Maximum zone-centre phonon frequency without LO shift, elastic constant C13, elastic constant C33 and minimum optical phonon frequency for a set of crystals of three elements

For 12 crystals of three elements, the table gives the maximum zone-centre phonon frequency without LO shift, elastic constant C13, elastic constant C33 and minimum optical phonon frequency as calculated with r2SCAN. The calculations were run in the unnamed code.

| crystal | structure | max. phonon at Γ, no LO shift (cm⁻¹) | C13 (GPa) | C33 (GPa) | min. optical phonon at Γ (cm⁻¹) |
|---|---|---|---|---|---|
| Al2PN | P-4m2 | 530.14 | 101.29 | 176.33 | 226 |
| VWSi4 | P4/mmm | 440.24 | 95.02 | 514.03 | 199 |
| NaNbO3 | R-3 | 794.75 | 32.58 | 102.39 | 166 |
| YInN2 | P4/mmm | 478.71 | 103.56 | 302.00 | 119 |
| HfTaC2 | P4/nmm | 618.38 | 114.74 | 653.80 | 113 |
| HfWN | P3m1 | 564.05 | 191.04 | 468.58 | 105 |
| Hf2TaC3 | P-3m1 | 661.81 | 139.74 | 549.68 | 99 |
| CaWO4 | I4_1/a | 925.30 | 48.49 | 135.15 | 85 |
| ScIn3N4 | P3m1 | 626.28 | 99.55 | 199.59 | 68 |
| K4CdP2 | R-3m | 344.69 | 8.19 | 43.29 | 52 |
| InCuTe2 | I-42d | 170.43 | 39.75 | 66.87 | 51 |
| InAlSb2 | P3m1 | 307.32 | 23.70 | 105.12 | 40 |

Of all the crystals here, HfWN has the highest elastic constant C13 (191.04 GPa), while K4CdP2 has the lowest (8.19 GPa). On the whole, the elastic constant C13 tends to be higher where the elastic constant C33 is higher. This does not hold for VWSi4 and Al2PN. Although VWSi4 has a higher elastic constant C33, 514.03 GPa against 176.33 GPa, its elastic constant C13 of 95.02 GPa is lower than the 101.29 GPa of Al2PN. The same happens with HfTaC2 and HfWN. Although HfTaC2 has a higher elastic constant C33 than HfWN (653.80 GPa versus 468.58 GPa), it has an elastic constant C13 of 114.74 GPa, which is lower than the 191.04 GPa found for HfWN. On average, the elastic constant C13 is 148.51 GPa for the 3 crystals that contain hafnium and 61.35 GPa for the remaining ones.